Here are the Young's modulus and formation energy for 8 crystals that contain gallium. All values were calculated with MACE-MPA-0, using MACE.

```
crystal           Young's modulus (GPa)  formation energy (eV/atom)
MgScGaO4 (R3m)                    167.3                     -2.8324
Ba4TaGaO8 (C2/m)                  125.5                     -2.8217
AlGaB2O6 (R-3)                    279.8                     -2.5747
AlGa2N3 (P3m1)                    249.8                     -0.8395
Ga7As3P4 (R3m)                    101.5                     -0.3898
AlGa3SbAs2P (Cm)                   80.6                     -0.3290
GaBiSb2Se6 (P1)                    14.9                     -0.3124
Ga3In3As4P2 (Pm)                   71.7                     -0.2857
```

Ga3In3As4P2 has the highest formation energy in the table, -0.2857 eV/atom, and MgScGaO4 the lowest, -2.8324 eV/atom. Looking down the columns, the crystals with the higher Young's modulus usually have the lower formation energy. AlGaB2O6 and MgScGaO4 go against this. The Young's modulus of AlGaB2O6 is higher (279.8 GPa against 167.3 GPa), but its formation energy is higher than that of MgScGaO4 (-2.5747 eV/atom against -2.8324 eV/atom). On average, the formation energy is -2.7429 eV/atom for the 3 crystals that contain oxygen and -0.4313 eV/atom for the remaining ones.